VASP 6.6.1 calculations at the PBE level supplied the electron affinity, surface energy, ionisation energy and band gap of the 7 films that contain lithium collected here.

```
crystal,crystal structure,film,electron affinity (eV),surface energy (J/m²),ionisation energy (eV),band gap (eV)
LiHF2(11-20),R-3m,6.1 Å,1.357,0.2,8.896,7.540
LiTaO3(11-20),R-3,7.9 Å,2.883,0.9,6.959,4.076
Li2Se(110),antifluorite,4.3 Å,2.027,0.4,5.197,3.171
Li3AgBrCl3(100),I4mm,7.8 Å,3.169,0.1,5.941,2.773
Li2SnN2(10-11),P-3m1,5.1 Å,2.695,0.7,3.819,1.124
Li3P(11-20),P6_3/mmc,10.6 Å,3.221,0.7,4.175,0.954
LiInO2(001),I4_1/amd,4.8 Å,4.646,0.7,5.280,0.634
```

As a rule, though not without exceptions, the band gap is larger where the ionisation energy is higher. LiInO2(001) and Li2SnN2(10-11) do not fit the pattern. The ionisation energy of LiInO2(001), 5.280 eV, is higher than that of Li2SnN2(10-11), 3.819 eV, but its band gap is smaller: 0.634 eV versus 1.124 eV.